## Listing of electron affinity and ionisation energy for films with (110) faces that contain nitrogen

The electron affinity and ionisation energy of 10 films with (110) faces that contain nitrogen follow, all computed in Quantum ESPRESSO with PBEsol.

```
crystal,crystal structure,film,electron affinity (eV),ionisation energy (eV)
Sc2Ga3N5(110),–,"8 Å, Sc at the surface",2.490,3.12
YSc2N3(110),I4/mmm,6.9 Å,3.167,3.21
Y2ScInN4(110),P4mm,4.7 Å,2.525,3.40
Y2Sc2InN5(110),I4mm,9.4 Å,2.617,3.47
Mg3BN3(110),P4/mmm,10.9 Å,3.319,3.75
Sc4InN5(110),I4/mmm,9.0 Å,3.063,3.88
CaGeN2(110),I-42d,5.7 Å,2.635,4.40
LaTaN2O(110),Fmmm,11.2 Å,3.617,4.80
GaN(110),zinc blende,4.8 Å,4.340,5.63
BN(110),zinc blende,14.0 Å,4.309,6.74
```

The highest ionisation energy belongs to BN(110) (6.74 eV), the lowest to Sc2Ga3N5(110) (3.12 eV). Across the table, ionisation energies and electron affinities mostly rise together.

Not every pair follows the rule. The ionisation energy of Y2Sc2InN5(110) is higher than that of YSc2N3(110), 3.47 eV against 3.21 eV, yet its electron affinity, 2.617 eV, is smaller than that of YSc2N3(110), 3.167 eV. Averaged over the 5 crystals that contain scandium, the ionisation energy is 3.42 eV. The others average 5.06 eV.